For 9 films with (001) faces we calculated the electron affinity and minimum direct gap with PBEsol+D3(BJ), using GPAW. The results are collected in the table below. The crystal structures used in these calculations had previously been relaxed with PBE.

```
crystal,crystal structure,film,electron affinity (eV),minimum direct gap (eV)
SnSe2(001),Fd-3m,5.5 Å,4.72,0.756
Mg2ZnSnO4(001),–,"9 Å, Sn at the surface",2.77,2.401
CaO(001),rock salt,19.4 Å,1.08,3.065
MgO(001),rock salt,8.5 Å,1.73,3.574
MgZnO2(001),–,"9 Å, Zn at the surface",3.40,2.570
Sn(001),diamond,"10.0 Å, H-capped",4.47,0.400
KNaTe(001),Pnma,18.7 Å,1.79,1.807
CsI3(001),Pnma,15.7 Å,4.18,1.918
MgSiO3(001),C2/c,7.4 Å,3.36,2.608
```

The electron affinity broadly decreases as the minimum direct gap increases across the table. MgZnO2(001) and KNaTe(001) depart from this pattern: with 2.570 eV against 1.807 eV, MgZnO2(001) has the larger minimum direct gap, yet its electron affinity of 3.40 eV is larger than the 1.79 eV found for KNaTe(001). Values of the electron affinity range from 1.08 eV for CaO(001) to 4.72 eV for SnSe2(001).